# Crystals of space group Cmmm compared by density, Young's modulus and volume per atom

The table below lists the density, Young's modulus and volume per atom of 17 crystals of space group Cmmm. I calculated all values with PET-OMat-S in UPET 0.3.1.

| crystal | density (g/cm³) | Young's modulus (GPa) | volume per atom (Å³) |
|---|---|---|---|
| CsRbFe4As4 | 5.7 | 50 | 21.76 |
| CaLaAl8 | 3.1 | 61 | 21.29 |
| Y2MgCdNi | 5.3 | 65 | 23.44 |
| CaCoF4 | 3.4 | 77 | 14.15 |
| Al4SbAs2P | 4.4 | 85 | 19.27 |
| W2TeS6O3 | 4.4 | 109 | 23.40 |
| MgZrInNi2 | 6.8 | 110 | 16.99 |
| Zr2InCdNi | 7.8 | 115 | 19.99 |
| MnCu5 | 8.5 | 129 | 12.20 |
| Cu3Ru | 9.7 | 181 | 12.46 |
| NbAl6W | 5.8 | 219 | 15.57 |
| MnNi9Pt2 | 11.4 | 221 | 11.85 |
| MgTa2O6 | 7.5 | 227 | 11.81 |
| NbW3 | 16.1 | 281 | 16.62 |
| ScZr2InN4 | 6.8 | 282 | 12.22 |
| Ti2Ta2CN | 10.0 | 287 | 13.32 |
| TiTa2Co9 | 11.0 | 288 | 11.82 |

If I sort the table by Young's modulus, TiTa2Co9 comes out on top at 288 GPa and CsRbFe4As4 at the bottom at 50 GPa. The density and the Young's modulus largely move in step: the higher the one, the higher the other, as a rule. Cu3Ru and ScZr2InN4 break the pattern. With 9.7 g/cm³, Cu3Ru has the higher density (against 6.8 g/cm³ for ScZr2InN4), while its Young's modulus of 181 GPa is lower than the 282 GPa of ScZr2InN4. CsRbFe4As4 and CaCoF4 also go against the trend. With 5.7 g/cm³, the density of CsRbFe4As4 is higher than the 3.4 g/cm³ of CaCoF4, but its Young's modulus is lower, at 50 GPa compared with 77 GPa. Averaging the Young's modulus gives 267 GPa for the 3 crystals that contain tantalum and 142 GPa for all the others.